**Surface energy and mean nearest-neighbour distance of films that contain antimony**

What follows are the calculated surface energy and mean nearest-neighbour distance of 12 films that contain antimony. The method was PET-OMAD-S, and the program was UPET 0.3.1.

| crystal | crystal structure | film | surface energy (J/m²) | mean nearest-neighbour distance (Å) |
|---|---|---|---|---|
| GaSb(110) | zinc blende | 8.6 Å | 0.5 | 2.64 |
| InAu3Sb2(100) | I4/mmm | 7.9 Å | 0.7 | 2.74 |
| Al4Sb3As(11-20) | R3m | 4.3 Å | 0.5 | 2.54 |
| LaPd2Sb2(100) | P4/nmm | 7.0 Å | 0.8 | 2.74 |
| Al2SbAs(11-20) | R3m | 4.2 Å | 0.6 | 2.47 |
| Zr2Sb(100) | I4/mmm | 4.1 Å | 1.5 | 2.88 |
| LaSbTe(100) | P4/nmm | 4.4 Å | 0.5 | 3.02 |
| BaCd2Sb2(10-11) | P-3m1 | 11.0 Å | 0.3 | 2.94 |
| GaHgSbTe(11-20) | R3m | 11.1 Å | 0.3 | 2.66 |
| In2SbP(11-20) | R3m | 6.7 Å | 0.5 | 2.61 |
| SrLiSb(010) | Pnma | 7.1 Å | 0.7 | 2.91 |
| In2SbAs(11-20) | P3m1 | 8.9 Å | 0.4 | 2.67 |

The mean nearest-neighbour distance is largest for LaSbTe(100) (3.02 Å) and smallest for Al2SbAs(11-20) (2.47 Å). Knowing the mean nearest-neighbour distance of a crystal here says little about its surface energy.